**Point defects in crystals that contain zirconium: defect formation energy and outward shift of the neighbours**

Below are the defect formation energy and outward shift of the neighbours of 10 point defects in crystals that contain zirconium. All values come from PET-OMAD-S calculations run in UPET.

| crystal | crystal structure | defect | defect formation energy (eV) | mean outward shift of neighbours (Å) |
|---|---|---|---|---|
| Zr2CS | P6_3/mmc | Zr-on-C antisite, cell of 32 atoms | 9.027 | 0.2 |
| ZrHfAl4C5 | R3m | Al vacancy (site 1 of 4), cell of 32 atoms | 6.397 | 0.0 |
| SrZrAs2 | R-3m | Zr vacancy, cell of 27 atoms | 6.229 | 0.0 |
| Zr2Hf4C3N3 | Cm | Hf vacancy (next to 3 C and 3 N), cell of 23 atoms | 6.133 | 0.1 |
| ZrN | rock salt | N vacancy, cell of 53 atoms | 3.155 | 0.1 |
| ZrNbN2 | Pmma | N vacancy (next to 2 Nb and 4 Zr), cell of 31 atoms | 2.975 | 0.0 |
| Zr2InC | P6_3/mmc | In vacancy, cell of 31 atoms | 2.396 | 0.0 |
| ZrPtGe2 | Pmn2_1 | Pt vacancy, cell of 31 atoms | 1.710 | −0.1 |
| ZrTiH2 | P-4m2 | H vacancy (next to 4 Ti), cell of 31 atoms | 0.973 | −0.1 |
| ZrCuSiP | P4/nmm | P-on-Si antisite, cell of 32 atoms | −0.477 | 0.0 |

As a rule of thumb for this table, the higher the defect formation energy, the larger the outward shift of the neighbours, although the trend is not strict. The trend does not hold for the Al vacancy in ZrHfAl4C5 and the N vacancy in ZrN. The defect formation energy is 6.397 eV for the Al vacancy in ZrHfAl4C5 and 3.155 eV for the N vacancy in ZrN, while the outward shift of the neighbours is 0.0 Å for the Al vacancy in ZrHfAl4C5, which is smaller than the 0.1 Å of the N vacancy in ZrN.